### The band gaps of crystals of space group Immm that contain oxygen

For 12 crystals of space group Immm that contain oxygen we list here the band gaps, which were obtained from calculations with HSE06@PBE, carried out in GPAW. The geometries on which these values rest were obtained earlier by relaxation with PBEsol. The mean atomic mass is listed alongside the calculated values, although it follows simply from the composition given by the formula.

| crystal | band gap (eV) | mean atomic mass (u) |
|---|---|---|
| CsO | 3.4 | 74.5 |
| Hf3SnO8 | 4.6 | 65.2 |
| Hf3GeO8 | 4.1 | 61.3 |
| Hf3SiO8 | 4.6 | 57.6 |
| HfGe3O8 | 3.4 | 43.7 |
| SiSn3O8 | 3.3 | 42.7 |
| KNa3Br2O | 2.9 | 40.6 |
| Li2HfO3 | 5.9 | 40.1 |
| SiGeSn2O8 | 3.3 | 38.8 |
| Mg3Cd2O5 | 2.8 | 37.8 |
| SiGe3O8 | 4.2 | 31.2 |
| Si3SnO8 | 5.6 | 27.6 |

Of the crystals listed, Li2HfO3 has the largest band gap, 5.9 eV, and Mg3Cd2O5 the smallest, at 2.8 eV. The mean atomic mass and the band gap of these crystals do not appear to be related in any clear way. The 5 crystals that contain hafnium have a mean band gap of 4.5 eV, whereas the others average 3.6 eV.